## Calculated values of minimum direct gaps: crystals of space group R3m

The following values of minimum direct gaps for 14 crystals of space group R3m are calculated, not measured. The calculations used G0W0@PBEsol as implemented in VASP. The crystal structures were relaxed beforehand with PBE+D3(BJ). The mean atomic mass given for each crystal follows from its formula alone.

| crystal | minimum direct gap (eV) | mean atomic mass (u) |
|---|---|---|
| LiNO3 | 6.24 | 13.8 |
| AlGaO3 | 3.90 | 28.9 |
| Al2SeS | 3.35 | 41.2 |
| MoSeS | 2.07 | 69.0 |
| GaBP2 | 1.96 | 35.6 |
| Ga2PBr | 1.90 | 62.6 |
| GaInS2 | 1.83 | 62.2 |
| In2PBr | 1.74 | 85.1 |
| GaSe | 1.68 | 74.3 |
| Mg2AsI | 1.67 | 62.6 |
| Al2PBr | 1.28 | 41.2 |
| GaInSe2 | 1.05 | 85.6 |
| Ga2TeSe | 0.62 | 86.5 |
| Sb2Te2Se | 0.21 | 115.5 |

Crystals with a larger minimum direct gap generally have a lower mean atomic mass, though not without exception. MoSeS does not follow this pattern: its minimum direct gap is larger than that of Al2PBr (2.07 eV against 1.28 eV), yet its mean atomic mass is higher (69.0 u against 41.2 u).